Work function and density of states near the Fermi level of films with (11-20) faces

Calculations with PBE+D3(BJ) in VASP 6.6.1 give the work function and density of states near the Fermi level of the 9 films with (11-20) faces listed in the table below. The structures used here are not relaxed with the present method but had been relaxed earlier with PBE.

| crystal | crystal structure | film | work function (eV) | DOS within 0.2 eV of the Fermi level (states/eV per atom) |
|---|---|---|---|---|
| SnGeSiC(11-20) | P3m1 | 5.6 Å | 4.884 | 0.36 |
| Ge2SnPb(11-20) | R3m | 6.7 Å | 4.650 | 0.43 |
| Bi(11-20) | R-3m | 13.7 Å | 4.042 | 0.31 |
| GaInP2(11-20) | R-3m | 7.6 Å | 4.848 | 0.29 |
| CaSi2(11-20) | R-3m | 9.7 Å | 3.641 | 0.35 |
| Ca2N(11-20) | R-3m | 5.4 Å | 2.410 | 0.63 |
| SiGe2C(11-20) | P3m1 | 5.4 Å | 4.966 | 0.60 |
| InBP2(11-20) | P3m1 | 5.5 Å | 4.941 | 0.31 |
| Si3C(11-20) | P3m1 | 5.1 Å | 5.144 | 0.48 |

The density of states near the Fermi level spans a range from 0.29 states/eV per atom for GaInP2(11-20) up to 0.63 states/eV per atom for Ca2N(11-20). The density of states near the Fermi level and the work function do not appear to be related in any clear way for these crystals.